## Computed surface energy, electron affinity and minimum direct gap of selected films with (100) faces

Calculations with PBEsol in VASP supplied the surface energy, electron affinity and minimum direct gap shown below for 10 films with (100) faces.

| crystal | crystal structure | film | surface energy (J/m²) | electron affinity (eV) | minimum direct gap (eV) |
|---|---|---|---|---|---|
| Ga3SbAs2(100) | C2 | 6.2 Å | 0.65 | 4.774 | 0.20 |
| HfMoO5(100) | Pmn2_1 | 5.7 Å | 0.41 | 4.579 | 2.37 |
| Zn2GeSnAs4(100) | I-4 | 14.4 Å | 0.83 | 4.577 | 0.52 |
| GaIn4As5(100) | I-4 | 14.2 Å | 0.78 | 3.991 | 0.74 |
| Al2InSb3(100) | I-4m2 | 4.4 Å | 0.48 | 3.811 | 1.17 |
| ZnCd4Se2S3(100) | Imm2 | 4.1 Å | 0.32 | 3.782 | 2.15 |
| SnPb4Se5(100) | I4/mmm | 8.6 Å | 0.35 | 3.753 | 0.79 |
| ScTaO4(100) | I-4m2 | 7.8 Å | 0.83 | 3.656 | 3.71 |
| KLaHf2O6(100) | I-42m | 8.5 Å | 1.23 | 2.240 | 3.71 |
| BaSrZr2O6(100) | I-42m | 8.7 Å | 1.21 | 2.235 | 3.71 |

The electron affinity and the minimum direct gap broadly move in opposite directions: where the former is larger, the latter is usually smaller. One exception is HfMoO5(100): its electron affinity of 4.579 eV is larger than the 3.753 eV of SnPb4Se5(100), but its minimum direct gap, 2.37 eV, is larger than that of SnPb4Se5(100), 0.79 eV.